Elastic constant C44, transverse speed of sound, lattice parameter a and bulk modulus: calculated values for crystals of the Cu3Au type

This table gives calculated values of the elastic constant C44, transverse speed of sound, lattice parameter a and bulk modulus for 7 crystals of the Cu3Au type, obtained with MACE-MPA-0 in MACE.

```
crystal	C44 (GPa)	transverse speed of sound (km/s)	a (Å)	bulk modulus (GPa)
Cu3Pd	85	2.422	3.72	141.96
ScZr3	54	2.361	4.52	71.98
SrGa3	27	2.091	4.55	34.41
Ru3Mo	204	3.824	3.87	290.79
CaSn3	22	1.714	4.77	42.02
Co3Pd	129	3.234	3.65	188.25
MnPd3	82	2.361	3.95	141.15
```

There is a general tendency for the lattice parameter a to be smaller where the elastic constant C44 is higher. Ru3Mo and Cu3Pd run against this tendency. Although the elastic constant C44 of Ru3Mo is higher, 204 GPa as against 85 GPa, its lattice parameter a (3.87 Å) is larger than that of Cu3Pd (3.72 Å). Of the crystals listed, CaSn3 has the largest lattice parameter a, 4.77 Å, and Co3Pd has the smallest, 3.65 Å. The 3 crystals that contain palladium have a mean lattice parameter a of 3.77 Å. For the others the mean is 4.43 Å.